# Density of states near the Fermi level, mean nearest-neighbour distance, Fermi velocity and maximum zone-centre phonon frequency without LO shift of crystals of the CsCl type

Listed here are 8 crystals of the CsCl type together with their density of states near the Fermi level, mean nearest-neighbour distance, Fermi velocity and maximum zone-centre phonon frequency without LO shift, each obtained from an LDA calculation in the unnamed code.

| crystal | DOS within 0.2 eV of the Fermi level (states/eV per atom) | mean nearest-neighbour distance (Å) | mean Fermi velocity (×10⁵ m/s) | max. phonon at Γ, no LO shift (cm⁻¹) |
|---|---|---|---|---|
| AlNi | 0.4 | 2.45 | 7.220 | 308.07 |
| NiSn | 0.5 | 2.70 | 6.143 | 131.97 |
| FeCo | 0.9 | 2.39 | 3.312 | 245.62 |
| FePt | 1.5 | 2.58 | 2.999 | 170.36 |
| MnFe | 1.2 | 2.37 | 3.020 | 242.55 |
| FePd | 1.5 | 2.57 | 2.758 | 183.23 |
| YZn | 1.2 | 3.01 | 2.737 | 151.48 |
| FeNi | 1.6 | 2.40 | 2.477 | 213.34 |

Taken as a whole, the table shows a tendency for the maximum zone-centre phonon frequency without LO shift to be lower in crystals whose mean nearest-neighbour distance is larger. Not every pair follows the pattern. For AlNi and MnFe, the mean nearest-neighbour distances are 2.45 Å and 2.37 Å, so AlNi has the larger mean nearest-neighbour distance, yet the maximum zone-centre phonon frequencies without LO shift are 308.07 cm⁻¹ and 242.55 cm⁻¹, and the maximum zone-centre phonon frequency without LO shift of AlNi is the higher one. Among these crystals, YZn has the largest mean nearest-neighbour distance, at 3.01 Å, and MnFe the smallest, at 2.37 Å.